## Results for minimum direct gap and mean nearest-neighbour distance of crystals that contain boron

The minimum direct gap and mean nearest-neighbour distance of 10 crystals that contain boron have been calculated with vdW-DF-C09, using SIESTA. The results are collected in the following table. The mean atomic mass is included for reference and follows from the formula rather than from the calculations.

```
crystal	structure	minimum direct gap (eV)	mean nearest-neighbour distance (Å)	mean atomic mass (u)
BN	R3m	4.584	1.46	12
BN	P6_3/mmc	3.116	1.46	12
ScBN2	R3m	2.588	1.71	21
GaBP2	R3m	1.198	2.09	36
LaScB2O6	R-3	4.791	1.57	30
GaBP2	P3m1	0.987	2.10	36
BN	wurtzite	8.322	1.57	12
Al3B3P2N4	Cm	1.597	1.66	19
GaB3PN3	Cm	1.242	1.57	22
BPS4	I222	1.718	1.98	28
```

For BN (wurtzite) a minimum direct gap of 8.322 eV was obtained, the largest in the set, and for GaBP2 (P3m1) one of 0.987 eV, the smallest. Crystals with a larger minimum direct gap tend to have a smaller mean nearest-neighbour distance. An exception is found in ScBN2 and GaB3PN3: the minimum direct gap of ScBN2 is larger (2.588 eV against 1.242 eV), yet its mean nearest-neighbour distance is larger (1.71 Å against 1.57 Å).